Below you'll find mean nearest-neighbour distance, minimum direct gap and surface energy for 10 films that contain arsenic. These are calculated values (PBEsol, run in Quantum ESPRESSO).

| crystal | crystal structure | film | mean nearest-neighbour distance (Å) | minimum direct gap (eV) | surface energy (J/m²) |
|---|---|---|---|---|---|
| Ga2InAs3(110) | Cmc2_1 | 12.0 Å | 2.4601 | 0.92 | 0.525 |
| In3As2P(11-20) | P3m1 | 6.4 Å | 2.5811 | 0.78 | 0.618 |
| Ga3AsP2(100) | I-4m2 | 3.9 Å | 2.3053 | 1.68 | 0.646 |
| CdSiAs2(11-20) | R3m | 8.2 Å | 2.3880 | 0.54 | 0.299 |
| AlGaAsN(11-20) | P3m1 | 7.1 Å | 2.0030 | 0.52 | 0.186 |
| Al3In2As4P(010) | Imm2 | 8.2 Å | 2.4613 | 1.31 | 0.721 |
| Al2AsP(110) | Pmn2_1 | 6.8 Å | 2.3386 | 1.73 | 0.767 |
| GaTlAsP(11-20) | P3m1 | 10.2 Å | 2.4496 | 0.61 | 0.327 |
| In3AsPN(11-20) | P3m1 | 7.9 Å | 2.3354 | 0.64 | 0.427 |
| SrAs2O6(11-20) | P-31m | 9.8 Å | 1.8772 | 2.70 | 0.894 |

The highest surface energy here belongs to SrAs2O6(11-20), at 0.894 J/m². The lowest surface energy belongs to AlGaAsN(11-20), at 0.186 J/m². Crystals with a higher surface energy mostly have a larger minimum direct gap as well, though not in every case. It doesn't hold for In3As2P(11-20) and Ga2InAs3(110). With 0.618 J/m² against 0.525 J/m², In3As2P(11-20) has the higher surface energy of the two, yet its minimum direct gap (0.78 eV) is smaller than that of Ga2InAs3(110) (0.92 eV). Averaged over the 4 crystals that contain gallium, the surface energy is 0.421 J/m², compared with 0.621 J/m² for the others.